# Volume per atom, lattice parameter c and density of crystals of space group P6_222

Listed are 6 crystals of space group P6_222 and their volume per atom, lattice parameter c and density. The calculations used PET-OMat-S+D3(BJ) and were carried out in UPET. No calculation lies behind the mean atomic mass. It follows directly from the formula.

| crystal | volume per atom (Å³) | c (Å) | mean atomic mass (u) | density (g/cm³) |
|---|---|---|---|---|
| SnO2 | 22.756 | 6.6252 | 50.2 | 3.666 |
| GeO2 | 16.552 | 5.9389 | 34.9 | 3.499 |
| SiO2 | 13.844 | 5.5805 | 20.0 | 2.402 |
| WSi2 | 13.196 | 6.5742 | 80.0 | 10.068 |
| MoSi2 | 13.072 | 6.5040 | 50.7 | 6.441 |
| CrSi2 | 11.454 | 6.2828 | 36.1 | 5.227 |

At one end of the lattice parameter c column stands SnO2 with 6.6252 Å. At the other end stands SiO2 with 5.5805 Å. As a rule here, the mean atomic mass is higher in crystals whose lattice parameter c is larger. SnO2 and WSi2 go against this. Although SnO2 has the larger lattice parameter c of the two (6.6252 Å and 6.5742 Å), its mean atomic mass of 50.2 u is lower than the 80.0 u of WSi2. Of the crystals listed, 3 contain oxygen. Their mean lattice parameter c is 6.0482 Å, while the remaining crystals average 6.4537 Å.